Values of maximum gap near the Fermi level and distance to the site's neighbours for 10 zinc-doped crystals follow. They were calculated with PBEsol in the unnamed code.

```
crystal       crystal structure                                                               defect  max. gap near the Fermi level (eV)  mean distance to neighbours (Å)
LiCl                       Immm  Zn-doped, +1.5% biaxial strain in the (110) plane, cell of 54 atoms                                3.59                           2.6788
Al2SbAs                     R3m                                           Zn-doped, cell of 32 atoms                                0.76                           2.5160
AlGaIn2As2P2                 Cm                                           Zn-doped, cell of 32 atoms                                0.57                           2.3917
GaIn5S6                       –                                    Zn-doped, sheet, cell of 36 atoms                                1.51                           2.3780
BaYCuS3                    Cmcm                                           Zn-doped, cell of 36 atoms                                1.06                           2.3306
Sc3Ga2InN6                   Cm                                           Zn-doped, cell of 24 atoms                                1.39                           2.2158
BP                     wurtzite                                           Zn-doped, cell of 72 atoms                                0.61                           2.1759
AlGa3O6                      R3                                           Zn-doped, cell of 40 atoms                                3.10                           2.0586
Cu2O                   P4_2/nnm  Zn-doped, −1.5% biaxial strain in the (001) plane, cell of 24 atoms                                0.25                           1.9356
HfSiO4                 I4_1/amd                                           Zn-doped, cell of 48 atoms                                5.07                           1.8266
```

The largest distance to the site's neighbours belongs to Zn-doped LiCl, at 2.6788 Å. The smallest distance to the site's neighbours belongs to Zn-doped HfSiO4, at 1.8266 Å. Across the table, distance to the site's neighbours and maximum gap near the Fermi level vary without a clear relation. The 3 crystals that contain oxygen have a mean distance to the site's neighbours of 1.9403 Å, the others one of 2.3838 Å.